## Films with (11-20) faces that contain selenium, calculated band gap and ionisation energy

Below are band gap and ionisation energy of 8 films with (11-20) faces that contain selenium. All values come from HSE06 calculations in VASP 6.6.1. The crystal structures were relaxed beforehand with PBEsol.

| crystal | crystal structure | film | band gap (eV) | ionisation energy (eV) |
|---|---|---|---|---|
| Ca4Sb2Se(11-20) | P-6m2 | 12.4 Å | 1.418 | 3.9 |
| SnPb2Se3(11-20) | P-3m1 | 4.3 Å | 1.823 | 5.0 |
| ScInSeS(11-20) | – | 7 Å, Se at the surface | 1.755 | 5.1 |
| CdHgSeS(11-20) | R3m | 6.4 Å | 2.061 | 6.1 |
| Mg3Hg2SeS4(11-20) | R3m | 6.2 Å | 2.621 | 6.2 |
| Mg4TeSeS2(11-20) | P3m1 | 8.4 Å | 3.361 | 6.3 |
| ZnBe3Se2S2(11-20) | R3m | 9.0 Å | 2.977 | 6.4 |
| Mg5SeS4(11-20) | R3m | 6.0 Å | 3.862 | 6.6 |

The ionisation energy ranges from 3.9 eV for Ca4Sb2Se(11-20) to 6.6 eV for Mg5SeS4(11-20). Crystals with a larger band gap mostly have a higher ionisation energy. SnPb2Se3(11-20) departs from this. Its band gap is larger than that of ScInSeS(11-20) (1.823 eV against 1.755 eV), yet its ionisation energy is lower (5.0 eV against 5.1 eV). Of the crystals listed, 3 contain magnesium. Their mean ionisation energy is 6.4 eV, compared with 5.3 eV for the others.